Crystals that contain magnesium, computed minimum direct gaps

Below are minimum direct gaps of 10 crystals that contain magnesium. The values come from revTPSS calculations run in VASP. Geometry came from a prior PBE relaxation. Unlike the other columns, mean atomic mass is fixed by the formula.

```
crystal      structure  mean atomic mass (u)  minimum direct gap (eV)
MgF2            rutile                  20.8                     7.02
MgCO3             Pnma                  16.9                     4.87
MgO2              Pa-3                  18.8                     4.20
Mg2ZrGeO6           R3                  30.8                     3.96
MgZrAl2O6          R32                  26.5                     3.83
Mg2GeSnO6           R3                  33.6                     3.17
MgZnO2           P-4m2                  30.4                     1.83
Mg3Sc2N4          C2/c                  24.3                     1.71
Mg2TeSe          P-6m2                  63.8                     1.58
Mg3Cd3Se2S4       P3m1                  58.0                     1.41
```

The largest minimum direct gap in the table belongs to MgF2 (7.02 eV), the smallest to Mg3Cd3Se2S4 (1.41 eV). In most pairs of crystals, the one with the higher mean atomic mass has the smaller minimum direct gap. Compare Mg2ZrGeO6 and Mg3Sc2N4: mean atomic mass is 30.8 u and 24.3 u, minimum direct gap is 3.96 eV and 1.71 eV. So Mg2ZrGeO6 has the higher mean atomic mass but the larger minimum direct gap.